Computed band gaps for crystals that contain aluminium

We calculated the band gaps of 20 crystals that contain aluminium using r2SCAN+D3(BJ) as implemented in GPAW. The table below collects the values. The atomic positions and cells came from an earlier relaxation with PBEsol. The mean atomic mass in the table was not a result of the calculations. It followed directly from the chemical formula.

```
crystal             structure  band gap (eV)  mean atomic mass (u)
Al2BiSb                 P-4m2            1.1                    96
AlGaSbAs                   Cm            1.0                    73
AlGa3SbAs3               Pmm2            0.8                    73
LiAlTe2                 I-42d            2.7                    72
AlGaAuP3                 P3m1            0.0                    64
GaAlAs2                Pmc2_1            1.5                    62
BaAlGeH                  P3m1            1.0                    59
Al3SbAs2                I-4m2            1.5                    59
AlBiO3       cubic perovskite            2.1                    57
Al2InAsP2                Imm2            1.7                    51
AlInCu2S4                 I-4            1.2                    50
AlGa3P4                 I-42m            1.9                    45
AlGa2P3                  P3m1            1.9                    43
Al2Cu                  I4/mcm            0.0                    39
Ga3AlN4                  Amm2            2.9                    37
Al3AsP2                 I-4m2            1.8                    36
MgAlGa3CdO8               R3m            3.2                    36
AlCuO2                   R-3m            2.3                    31
AlAsO4                    I-4            5.2                    28
Al2O3                    R-3c            7.1                    20
```

The mean atomic mass and the band gap tended to move in opposite directions in this table. Not every pair followed this tendency. LiAlTe2 had the higher mean atomic mass (72 u against 39 u for Al2Cu), yet its band gap was larger: 2.7 eV against 0.0 eV. The mean band gap was 4.0 eV for the 5 crystals that contain oxygen and 1.4 eV for the remainder.